What follows is a table of formation energy and maximum atomic spin moment for 9 crystals that contain rubidium, computed with CP2K 2026.2 at the PBE level. Unlike the other columns, the mean atomic mass is not calculated in these runs. It is derived from the formula alone.

```
crystal             formation energy (eV/atom)  mean atomic mass (u)  max. spin moment of an atom (μB)
RbYCr2O6 (P4/mmm)                        -2.22                    37                             2.173
RbK3Ni2O4 (Amm2)                         -1.18                    38                             1.164
RbKNiO2 (Cmcm)                           -1.17                    43                             1.158
Rb3KNi2O4 (Amm2)                         -1.16                    48                             1.133
Rb4VS4 (P-43m)                           -1.08                    58                             1.108
Rb4MoS4 (P-43m)                          -0.89                    63                             1.589
Rb2MnAuCl6 (P-3m1)                       -1.27                    64                             4.429
RbLaMn4As4 (C2/m)                        -0.58                    74                             4.047
Rb4MoSe4 (P-43m)                         -0.82                    84                             1.678
```

Looking at the mean atomic mass and the formation energy side by side, the two tend to increase together: a higher mean atomic mass mostly comes with a higher formation energy. An example that runs the other way is Rb2MnAuCl6, whose mean atomic mass of 64 u is higher than the 48 u of Rb3KNi2O4, while its formation energy, -1.27 eV/atom, is lower than the -1.16 eV/atom found for Rb3KNi2O4. The mean formation energy is -1.43 eV/atom among the 4 crystals that contain oxygen and -0.93 eV/atom among the rest. Among the crystals listed, the highest formation energy belongs to RbLaMn4As4 (-0.58 eV/atom) and the lowest formation energy to RbYCr2O6 (-2.22 eV/atom).